### Formation energy, Young's modulus and elastic constant C12 for crystals of space group I-4m2

Below are the formation energy, Young's modulus and elastic constant C12 of 13 crystals of space group I-4m2. These were computed, not measured. We used SevenNet-l3i5 as run in SevenNet 0.13.0. No calculation was needed for the mean atomic mass. The formula fixed it.

| crystal | mean atomic mass (u) | formation energy (eV/atom) | Young's modulus (GPa) | C12 (GPa) |
|---|---|---|---|---|
| Al5In2Sb7 | 87 | -0.152 | 41.07 | 26.5 |
| Si2Ge3Pb | 80 | 0.123 | 64.66 | 46.0 |
| Ga4InAs5 | 77 | -0.318 | 72.24 | 30.6 |
| AlGa4SbAs4 | 73 | -0.325 | 70.94 | 31.6 |
| BeCd2Se2S | 71 | -0.655 | 51.63 | 28.1 |
| HfTiNiSi2 | 68 | -0.677 | 84.73 | 151.0 |
| Al2GaSbAs2 | 66 | -0.319 | 69.85 | 33.4 |
| Zr2HfNbN4 | 64 | -1.548 | 286.43 | 161.7 |
| ScCu2IN2 | 54 | -0.250 | 79.92 | 131.7 |
| ZrHfGe2O8 | 45 | -2.547 | 219.35 | 74.6 |
| Al5In2P7 | 42 | -0.520 | 97.69 | 27.3 |
| LuNbSiGeO8 | 41 | -2.598 | 225.57 | 88.8 |
| Si9C | 26 | 0.151 | 123.39 | 53.1 |

Zr2HfNbN4 had the highest Young's modulus in the table, 286.43 GPa. Al5In2Sb7 had the lowest, 41.07 GPa. Mean atomic mass and Young's modulus tended to move in opposite directions. A higher mean atomic mass usually came with a lower Young's modulus.

The tendency failed for Zr2HfNbN4 and Al5In2P7. Zr2HfNbN4 had a higher mean atomic mass (64 u against 42 u). But its Young's modulus of 286.43 GPa was higher than the 97.69 GPa of Al5In2P7. Among the crystals that contain hafnium, 3 in all, the Young's modulus averaged 196.84 GPa. The remaining crystals averaged 89.70 GPa.